Crystals of two elements: calculated densities of states near the Fermi level

The following table gives the densities of states near the Fermi level for 9 crystals of two elements. These values come from LDA calculations carried out in VASP 6.6.1. Prior to these calculations, the structures were relaxed with PBEsol. The column of mean atomic mass is determined by the formula, not by the calculations.

| crystal | structure | DOS within 0.2 eV of the Fermi level (states/eV per atom) | mean atomic mass (u) |
|---|---|---|---|
| ZrV2 | cubic Laves | 1.8 | 64.4 |
| Nb3Au | Pm-3n | 1.4 | 118.9 |
| In3Ag | I4/mmm | 0.4 | 113.1 |
| AlGa | Cmmm | 0.4 | 48.4 |
| Al2Ga | P-3m1 | 0.4 | 41.2 |
| TiSi2 | Fddd | 0.4 | 34.7 |
| GePb5 | P3m1 | 0.3 | 184.8 |
| LuH2 | fluorite | 0.2 | 59.0 |
| Si4Pb | I-4m2 | 0.1 | 63.9 |

The density of states near the Fermi level spans from 0.1 states/eV per atom for Si4Pb to 1.8 states/eV per atom for ZrV2. Ordering the crystals by mean atomic mass does not produce a recognizable trend in the density of states near the Fermi level. The mean atomic mass of ZrV2 (64.4 u) is close to that of Si4Pb (63.9 u), whereas their density of states near the Fermi level differs clearly, 1.8 states/eV per atom compared with 0.1 states/eV per atom.